Here are the density, mean nearest-neighbour distance and formation energy for 9 crystals that contain titanium. All values were calculated with r2SCAN, using GPAW.

| crystal | structure | density (g/cm³) | mean nearest-neighbour distance (Å) | formation energy (eV/atom) |
|---|---|---|---|---|
| Zr5TiN6 | Pmmm | 6.987 | 2.245 | -1.9218 |
| ZrTiN2 | P4/mmm | 6.357 | 2.212 | -1.8645 |
| HfTiSe4 | Cmmm | 6.147 | 2.560 | -1.2695 |
| MgTiSe3 | Cm | 4.452 | 2.519 | -1.2426 |
| Ti3AlN | Pm-3m | 4.393 | 2.229 | -1.0275 |
| Ti6FeTeS | P-6 | 5.872 | 2.507 | -0.5855 |
| Ti3Al5 | Pmmm | 3.650 | 2.753 | -0.4586 |
| TiTaSi | P3_212 | 8.940 | 2.711 | -0.4125 |
| TiAlAg | P6_3/mmc | 6.131 | 2.674 | -0.1676 |

The formation energy ranges from -1.9218 eV/atom for Zr5TiN6 to -0.1676 eV/atom for TiAlAg. There is a general tendency for the formation energy and the mean nearest-neighbour distance to rise together, though not in every case. Ti3AlN and HfTiSe4 go against this. The formation energy of Ti3AlN is higher (-1.0275 eV/atom against -1.2695 eV/atom), but its mean nearest-neighbour distance is smaller than that of HfTiSe4 (2.229 Å against 2.560 Å). On average, the formation energy is -1.6046 eV/atom for the 3 crystals that contain nitrogen and -0.6894 eV/atom for the remaining ones.